## Effective electron mass and Young's modulus across crystals of three elements

Calculations with PBE+D3 in SIESTA supplied the effective electron mass and Young's modulus for the 13 crystals of three elements listed here.

| crystal | structure | electron mass (mₑ) | Young's modulus (GPa) |
|---|---|---|---|
| BiAsF10 | P4/m | 1.15 | 35 |
| InAgI4 | P2/m | 0.80 | 25 |
| CsKF2 | P4/mmm | 0.48 | 33 |
| CsRbF2 | P4/mmm | 0.44 | 30 |
| CaMgGe | half-Heusler | 0.38 | 68 |
| Li4PH | I4_1/a | 0.33 | 40 |
| Al5As3P2 | R3m | 0.32 | 108 |
| NaLi3I4 | Pm-3m | 0.31 | 37 |
| MgHgS2 | P-4m2 | 0.16 | 40 |
| Mg3AsP | Pmm2 | 0.16 | 74 |
| MgHgS2 | R3m | 0.12 | 40 |
| Zn4TeSe3 | P-43m | 0.10 | 62 |
| In5AsP4 | I-4 | 0.03 | 76 |

Among these crystals, BiAsF10 has the largest effective electron mass, at 1.15 mₑ, and In5AsP4 the smallest, at 0.03 mₑ. A larger effective electron mass usually goes along with a lower Young's modulus, although the pattern is not strict.

The trend fails for Al5As3P2 against MgHgS2 (R3m): Al5As3P2 leads in effective electron mass (0.32 mₑ against 0.12 mₑ), but its Young's modulus is higher (108 GPa against 40 GPa). A mean effective electron mass of 0.69 mₑ is found for the 3 entries that contain fluorine, compared with 0.27 mₑ for the rest.